**Computed distance to the site's neighbours, density of states near the Fermi level and change in volume per atom for point defects in crystals that contain copper**

For 10 point defects in crystals that contain copper, the table gives the distance to the site's neighbours, density of states near the Fermi level and change in volume per atom. These are calculated values, obtained with PBE in Quantum ESPRESSO.

```
crystal   crystal structure                      defect  mean distance to neighbours (Å)  DOS within 0.4 eV of the Fermi level (states/eV per atom)  change in volume (%)
LiCu2P2              I4/mmm                       25% S                           2.4186                                                       0.21                 3.002
CuAg2Sn                Pmm2                      25% As                           2.8907                                                       0.27                −1.638
Al2CoCu              P4/mmm                      25% Ru                           2.5346                                                       0.39                 1.963
Co3Ni2Cu              P-3m1                    16.7% Fe                           2.5112                                                       1.04                 0.698
CuO                P4_2/mmc                       25% N                           1.9116                                                       0.46                −1.798
Li2CuP             P6_3/mmc  Cd-doped, cell of 32 atoms                           2.7569                                                       0.10                 1.750
Zr6CuBi2              P-62m                    5.56% Hf                           3.2196                                                       0.81                −0.038
Cu2SeO                P-4m2                       25% F                           2.1194                                                       0.41                 2.155
Cu2Pt                  Immm                    11.1% Ni                           2.6086                                                       0.53                −1.401
CuSe2                  Pnnm                       25% S                           2.4126                                                       0.48                −4.061
```

In this table, Zr6CuBi2 with 5.56% Hf has the largest distance to the site's neighbours, at 3.2196 Å, and CuO with 25% N the smallest, at 1.9116 Å. The distance to the site's neighbours and the density of states near the Fermi level do not show any clear connection across these crystals. For Al2CoCu with 25% Ru and Co3Ni2Cu with 16.7% Fe, the distance to the site's neighbours hardly differs (2.5346 Å against 2.5112 Å), whereas the density of states near the Fermi level does (0.39 states/eV per atom against 1.04 states/eV per atom).